**Calculated band gap, electron affinity and ionisation energy of films that contain tellurium**

Listed: band gap, electron affinity and ionisation energy of 11 films that contain tellurium, computed with r2SCAN in GPAW 26.7.0. Structures were relaxed beforehand with PBE, not with the method used here.

```
crystal          crystal structure                     film  band gap (eV)  electron affinity (eV)  ionisation energy (eV)
Tl6TeO6(0001)                  R-3                   11.2 Å           1.99                   2.561                     4.5
Mg3TeSeS(11-20)               P3m1                    8.6 Å           2.88                   3.114                     6.0
MgCdTe2(11-20)                P3m1                    7.0 Å           2.56                   3.343                     5.9
Ge2PbTe3(11-20)                  –  13 Å, Pb at the surface           0.68                   3.584                     4.3
GaCuTe2(110)                 I-42d                    4.3 Å           1.40                   3.760                     5.2
CdTe(110)              zinc blende                   11.7 Å           1.67                   3.873                     5.5
Ge2SnTe3(11-20)                  –  13 Å, Sn at the surface           0.32                   3.889                     4.2
AlCuTe2(110)                 I-42d                   10.8 Å           1.17                   4.063                     5.2
GeTe(11-20)                    R3m                   12.7 Å           0.83                   4.104                     4.9
InCuTe2(110)                 I-42d                    6.7 Å           0.71                   4.306                     5.0
ZrGeTe4(110)                Cmc2_1                   11.5 Å           0.55                   4.340                     4.9
```

Mg3TeSeS(11-20) has the largest band gap in the table, at 2.88 eV. Ge2SnTe3(11-20) has the smallest, at 0.32 eV. Where the ionisation energy is higher, the band gap is usually larger as well. Compare AlCuTe2(110) (ionisation energy 5.2 eV, band gap 1.17 eV) with Tl6TeO6(0001) (ionisation energy 4.5 eV, band gap 1.99 eV). AlCuTe2(110) has the higher ionisation energy, yet the smaller band gap. The 4 crystals that contain germanium have a mean band gap of 0.59 eV, the others a mean of 1.77 eV.